The table below lists the lattice parameter a and formation energy of 9 crystals of space group P4/mmm that contain selenium, all calculated with LDA in Quantum ESPRESSO 7.5.

```
crystal,a (Å),formation energy (eV/atom)
In2Ni8Se,3.6591,-0.125
Cd2SeS,3.8631,-0.512
GaInSe2,3.9467,-0.404
In2Pd8Se,3.9577,-0.433
In2Pt8Se,3.9598,-0.257
CaZrSeO2,4.0603,-2.721
ZrPbSeO2,4.1099,-2.037
SrZrSeO2,4.1332,-2.776
BaZrSeO2,4.2384,-2.746
```

If we sort by lattice parameter a, BaZrSeO2 comes out on top with 4.2384 Å and In2Ni8Se ends up last with 3.6591 Å. Here the two properties run against each other: where the formation energy is higher, the lattice parameter a is usually smaller. An exception appears with In2Pt8Se and Cd2SeS. Although In2Pt8Se has the higher formation energy (-0.257 eV/atom against -0.512 eV/atom), its lattice parameter a of 3.9598 Å is larger than the 3.8631 Å of Cd2SeS. The mean lattice parameter a is 4.1355 Å for the 4 crystals that contain zirconium and 3.8773 Å for those that do not.